### Minimum direct gaps in crystals that contain carbon, calculated values

Below are 8 crystals that contain carbon. The columns give their minimum direct gaps. These values come from optB88-vdW calculations in SIESTA. A separate relaxation with PBEsol gave the crystal structures. The mean atomic mass is a property of the formula. The calculations do not produce it.

```
crystal,structure,minimum direct gap (eV),mean atomic mass (u)
VInC2,P6_3mc,1.326,47.4
LaCN2Cl,P2_1/m,3.527,42.9
Y3CF5,P-62m,1.360,41.5
K2BiPCO7,P2_1/m,3.978,36.8
ZrSiC2,R3m,1.013,35.8
Si7SnC8,Cm,1.410,25.7
TiSiC2,P3m1,1.385,25.0
SiC,R3m,2.974,20.0
```

The minimum direct gap ranges from 1.013 eV to 3.978 eV. The low end is ZrSiC2. The high end is K2BiPCO7. No clear link between the mean atomic mass and the minimum direct gap appears in this table.